Crystals of space group Cmcm that contain oxygen: calculated maximum atomic spin moment and band gap on the k-point mesh

For 10 crystals of space group Cmcm that contain oxygen we calculated the maximum atomic spin moment and band gap on the k-point mesh with PBE+U, using VASP. The results are collected in the table below. A gap below 0.1 eV counts as zero.

| crystal | max. spin moment of an atom (μB) | gap on the k-point mesh (eV) |
|---|---|---|
| FeNO4 | 4.28 | 1.46 |
| BaFe2B2O7 | 4.21 | 3.35 |
| Sr3CoMo2O9 | 2.70 | 1.46 |
| MnFe2O5 | 4.32 | 0.40 |
| NaMnSnO4 | 3.90 | 0.00 |
| MgV2O5 | 1.06 | 2.45 |
| BaFe2C2O7 | 3.67 | 2.78 |
| MgVNiO4 | 1.79 | 1.44 |
| Y3VPbO8 | 0.00 | 2.42 |
| Rb2KMn2O4 | 3.67 | 0.00 |

Comparing the maximum atomic spin moment column with the band gap on the k-point mesh column, we find no clear pattern between the two. Of the crystals listed, MnFe2O5 has the largest maximum atomic spin moment (4.32 μB) and Y3VPbO8 has the smallest maximum atomic spin moment (0.00 μB). The 3 crystals that contain vanadium have a mean maximum atomic spin moment of 0.95 μB. The others average 3.82 μB. Compare FeNO4 (maximum atomic spin moment 4.28 μB) with BaFe2B2O7 (maximum atomic spin moment 4.21 μB). The maximum atomic spin moment is nearly the same, yet the band gap on the k-point mesh is 1.46 eV in one case and 3.35 eV in the other.

Keep in mind that these calculations say nothing about whether every crystal listed can actually be made. Some are known only on paper.